The table lists maximum zone-centre phonon frequency without LO shift, minimum optical phonon frequency and volume per atom for 7 crystals that contain germanium, calculated with PW91 in SIESTA 5.4.2.

```
crystal               max. phonon at Γ, no LO shift (cm⁻¹)  min. optical phonon at Γ (cm⁻¹)  volume per atom (Å³)
Si2Ge (P-3m1)                                        485.7                               80                 21.80
GeSb2S4 (I-4m2)                                      215.6                             -164                 24.00
Mg2Ge (antifluorite)                                 249.2                              209                 22.35
ZrGeN2 (P-6m2)                                       555.6                             -263                 13.11
Si2Ge (P3m1)                                         476.5                               73                 21.89
GeSb2Se4 (I-4m2)                                     133.3                             -112                 27.26
Ge2SnC (P-6m2)                                       597.6                               44                 20.58
```

The volume per atom is largest for GeSb2Se4, at 27.26 Å³, and smallest for ZrGeN2, at 13.11 Å³. The volume per atom and the maximum zone-centre phonon frequency without LO shift tend to move in opposite directions: a larger volume per atom mostly comes with a lower maximum zone-centre phonon frequency without LO shift. Compare Ge2SnC and ZrGeN2: the volume per atom is larger for Ge2SnC (20.58 Å³, against 13.11 Å³), but the maximum zone-centre phonon frequency without LO shift is higher (597.6 cm⁻¹, against 555.6 cm⁻¹). Imaginary phonon frequencies appear in the table with a minus sign. Their presence means the structure cannot be stable in this form.